## Table of volume per atom and density for crystals that contain osmium

For 13 crystals that contain osmium, the volume per atom and density were calculated with PBE, using VASP 6.6.1, and are given in the following table. The mean atomic mass given in the table is not a result of the calculations but follows directly from the chemical formula.

| crystal | structure | volume per atom (Å³) | density (g/cm³) | mean atomic mass (u) |
|---|---|---|---|---|
| Na4Os | P-43m | 33.40 | 2.8 | 56.44 |
| Sc2Os | P4/nmm | 20.06 | 7.7 | 93.38 |
| LiOs | Pmma | 15.05 | 10.9 | 98.58 |
| KOs | WC type | 19.41 | 9.8 | 114.66 |
| RbOs | Fd-3m | 23.08 | 9.9 | 137.85 |
| OsSb3 | Cu3Au type | 22.42 | 10.3 | 138.88 |
| Os3C | Cu3Au type | 13.31 | 18.2 | 145.68 |
| Os3N | P6_3/mmc | 13.44 | 18.1 | 146.17 |
| ScTa3Os | Pm-3m | 23.29 | 11.1 | 155.61 |
| Rh3Os5 | P1 | 14.19 | 18.4 | 157.49 |
| ZrOs3 | P6_3/mmc | 15.88 | 17.3 | 165.48 |
| NbAuOs3 | cubic perovskite | 21.08 | 13.6 | 172.11 |
| HgOs | CsCl type | 17.27 | 18.8 | 195.41 |

Crystals with a higher density tend to have a higher mean atomic mass as well. Of Os3C and NbAuOs3, it is Os3C that has the higher density (18.2 g/cm³, against 13.6 g/cm³ for NbAuOs3). Its mean atomic mass, however, is lower: 145.68 u against 172.11 u. That NbAuOs3 is less dense than Os3C, even with heavier atoms, is explained by the volumes per atom: 21.08 Å³ for NbAuOs3 and 13.31 Å³ for Os3C. Although the density of LiOs (10.9 g/cm³) is close to that of ScTa3Os (11.1 g/cm³), their mean atomic mass differs markedly: 98.58 u against 155.61 u.